Tabulated defect formation energy and maximum shift of a host atom for point defects in crystals that contain tin

The following table gives the calculated defect formation energy and maximum shift of a host atom of 10 point defects in crystals that contain tin. The calculations were carried out with PBEsol in VASP 6.6.1.

```
crystal	crystal structure	defect	defect formation energy (eV)	max. shift of a host atom (Å)
Si5GeSn2	R3m	Si-on-Ge antisite, cell of 32 atoms	0.049	0.04
Si3Ge4Sn3	R3m	Ge-on-Sn antisite (next to 1 Ge and 3 Si), cell of 30 atoms	-0.165	0.14
Si14GeSn	P-42m	Si vacancy (site 5 of 5), cell of 31 atoms	3.522	0.20
CuAuSn	I4/mmm	Au vacancy, cell of 29 atoms	0.975	0.26
Cu2SnBi	P-6m2	Bi-on-Cu antisite, cell of 32 atoms	1.464	0.29
Si2GeSnC2	Cm	Ge vacancy, cell of 35 atoms	0.870	0.46
HfSiGeSnO8	I-4m2	H interstitial, cell of 25 atoms	1.111	0.48
GeSnSeS	R3m	Se-on-Sn antisite, cell of 28 atoms	1.635	0.59
Sn3Te2Se	P-3m1	Se interstitial, cell of 25 atoms	1.826	1.11
Sr2SnS4	Ama2	Sr vacancy (7-fold site), cell of 27 atoms	6.039	1.52
```

In general, a higher defect formation energy is accompanied by a larger maximum shift of a host atom, although the relation is not strict. An exception is provided by the Si vacancy in Si14GeSn and the H interstitial in HfSiGeSnO8. The defect formation energy is higher for the Si vacancy in Si14GeSn, at 3.522 eV compared with 1.111 eV, yet the maximum shift of a host atom of the Si vacancy in Si14GeSn is smaller, at 0.20 Å compared with 0.48 Å. The maximum shift of a host atom ranges from 0.04 Å for the Si-on-Ge antisite in Si5GeSn2 to 1.52 Å for the Sr vacancy in Sr2SnS4. Energies are given for neutral defects. The pure elements serve as the reservoirs with which atoms are exchanged.